## Volume per atom, formation energy and density of states near the Fermi level for a set of crystals that contain tungsten

Below are the volume per atom, formation energy and density of states near the Fermi level of 10 crystals that contain tungsten. They come from PBEsol calculations in VASP 6.6.1. The mean atomic mass is not a calculated result. It follows from the formula.

| crystal | volume per atom (Å³) | mean atomic mass (u) | formation energy (eV/atom) | DOS within 0.2 eV of the Fermi level (states/eV per atom) |
|---|---|---|---|---|
| TiW (P3m1) | 16.20 | 116 | 0.2773 | 1.3 |
| NbW3 (Ama2) | 16.28 | 161 | 0.0915 | 0.6 |
| W5Mo (Cmmm) | 15.66 | 169 | −0.0035 | 0.5 |
| TiCuIrW (P4mm) | 14.15 | 122 | −0.0935 | 0.8 |
| VW4C5 (P-6m2) | 10.09 | 85 | −0.2194 | 0.3 |
| ZrWSi2Ge2 (C2) | 15.50 | 79 | −0.3510 | 0.3 |
| HfWSi4 (Cmmm) | 14.49 | 79 | −0.4143 | 0.3 |
| Nb3WC2 (Cm) | 13.38 | 81 | −0.4685 | 0.4 |
| ZrNbW2N4 (Pmm2) | 10.47 | 76 | −0.9655 | 0.3 |
| HfWO4 (P4/mmm) | 10.15 | 71 | −2.5407 | 0.7 |

A trend links the two properties. When the formation energy is higher, the volume per atom is usually larger as well. Compare VW4C5 with Nb3WC2. The formation energy of VW4C5 is higher, at −0.2194 eV/atom against −0.4685 eV/atom. But its volume per atom is smaller, at 10.09 Å³ against 13.38 Å³. For volume per atom, NbW3 stands at the top with 16.28 Å³. VW4C5 stands at the bottom with 10.09 Å³.